**Mean nearest-neighbour distance and surface energy across a set of films with (111) faces**

Below, 13 films with (111) faces are compared by their mean nearest-neighbour distance and surface energy, each calculated with PET-OMat-S as implemented in UPET 0.3.1.

| crystal | crystal structure | film | mean nearest-neighbour distance (Å) | surface energy (J/m²) |
|---|---|---|---|---|
| La3Sn(111) | Cu3Au type | 11.7 Å | 3.4442 | 0.7 |
| YPb3(111) | Cu3Au type | 8.5 Å | 3.2801 | 0.3 |
| CeAl3(111) | Cu3Au type | 19.9 Å | 2.9903 | 1.0 |
| CdPt3(111) | Cu3Au type | 6.9 Å | 2.8024 | 1.2 |
| Pd(111) | fcc | 11.2 Å | 2.7819 | 1.3 |
| NiAg3(111) | Cu3Au type | 9.2 Å | 2.7489 | 0.9 |
| NiW3(111) | Cu3Au type | 4.5 Å | 2.6178 | 2.7 |
| Mo(111) | bcc | 8.1 Å | 2.5839 | 3.1 |
| Ti2Ni(111) | antifluorite | 16.7 Å | 2.5079 | 1.3 |
| Fe3Ni(111) | Cu3Au type | 8.0 Å | 2.4467 | 2.2 |
| TiCo3(111) | Cu3Au type | 4.1 Å | 2.4341 | 2.2 |
| CoSi2(111) | fluorite | 12.4 Å | 2.3077 | 1.3 |
| Fe(111) | fcc | 3.9 Å | 2.2556 | 2.6 |

Broadly, crystals with a larger mean nearest-neighbour distance tend to have a lower surface energy. Still, there are departures from the trend, such as NiW3(111) and CoSi2(111). Here NiW3(111) has the larger mean nearest-neighbour distance, at 2.6178 Å against 2.3077 Å, while its surface energy is higher, at 2.7 J/m² against 1.3 J/m². A similar case is Mo(111) compared with TiCo3(111). Although the mean nearest-neighbour distance of Mo(111) is larger (2.5839 Å versus 2.4341 Å), its surface energy is higher, at 3.1 J/m² compared with 2.2 J/m².